# Band gaps for a set of crystals that contain magnesium

Calculations with LDA in GPAW 26.7.0 gave the band gaps of the 15 crystals that contain magnesium in this table. The geometries come from an earlier relaxation with another method, r2SCAN. The mean atomic mass needs no calculation of the crystal. The formula gives it.

| crystal | mean atomic mass (u) | band gap (eV) |
|---|---|---|
| MgO (wurtzite) | 20.2 | 3.35 |
| Mg2TaSb3O12 (Cmm2) | 43.7 | 1.94 |
| Mg3Te2Se (Imm2) | 67.8 | 1.92 |
| BaMgC4 (Cmmm) | 34.9 | 1.72 |
| Mg2TeS (Cm) | 52.1 | 1.38 |
| MgSiAsP (I2_12_12_1) | 39.6 | 1.22 |
| Mg2Zn5CdO8 (Cm) | 38.5 | 0.83 |
| Ca2Mg4Bi3Sb (P3m1) | 92.6 | 0.72 |
| MgHgTe2 (I-42d) | 120.0 | 0.57 |
| Mg6InCd (P-6m2) | 46.6 | 0.00 |
| MgSn2Pb3Se6 (P3m1) | 113.1 | 0.00 |
| MgCo6Si6 (P6/mmm) | 42.0 | 0.00 |
| BaMg2Pb (P4/mmm) | 98.3 | 0.00 |
| Mg2Co3Ni3C2 (P-4m2) | 42.6 | 0.00 |
| MgB2 (P6/mmm) | 15.3 | 0.00 |

Here the band gap does not follow the mean atomic mass in any clear pattern. The 3 crystals that contain oxygen have a mean band gap of 2.04 eV, the others one of 0.63 eV.

Calculated with LDA, a band gap is usually smaller than the measured one.